Below are the effective hole mass, Debye temperature, bulk modulus and c-axis thermal expansion coefficient at 300 K of 10 crystals of space group R-3m that contain nitrogen. All values were calculated with PBEsol in VASP.

\begin{tabular}{lrrrr}
\hline
crystal & hole mass (mₑ) & elastic Debye temperature (K) & bulk modulus (GPa) & c-axis thermal expansion coefficient at 300 K (×10⁻⁶/K) \\
\hline
Sc2AlInN4 & 0.6 & 708.0 & 213.1 & 8.86 \\
YSc2InN4 & 0.4 & 645.0 & 191.4 & 8.71 \\
ScAlIn2N4 & 0.6 & 620.8 & 203.6 & 9.19 \\
Sc2GaInN4 & 0.6 & 597.9 & 206.2 & 10.28 \\
ZnGeN2 & 0.6 & 590.0 & 215.5 & 14.26 \\
Y2ScGaN4 & 0.6 & 551.3 & 187.0 & 10.27 \\
NaSbN2 & 1.7 & 515.4 & 109.6 & 18.28 \\
CdGeN2 & 0.6 & 481.4 & 188.8 & 11.57 \\
CaCN2 & 0.8 & 398.6 & 75.0 & 0.47 \\
Ba2NCl & 1.6 & 223.5 & 46.1 & 14.81 \\
\hline
\end{tabular}

For bulk modulus, the extremes were ZnGeN2 at 215.5 GPa and Ba2NCl at 46.1 GPa. As a tendency, crystals with a higher Debye temperature also showed a higher bulk modulus. A counterexample was YSc2InN4 compared with ZnGeN2. Its Debye temperature of 645.0 K exceeded the 590.0 K of ZnGeN2, but its bulk modulus of 191.4 GPa was lower than the 215.5 GPa of ZnGeN2. Averaged over the 5 crystals that contain scandium, the bulk modulus was 200.3 GPa, compared with 127.0 GPa for the others.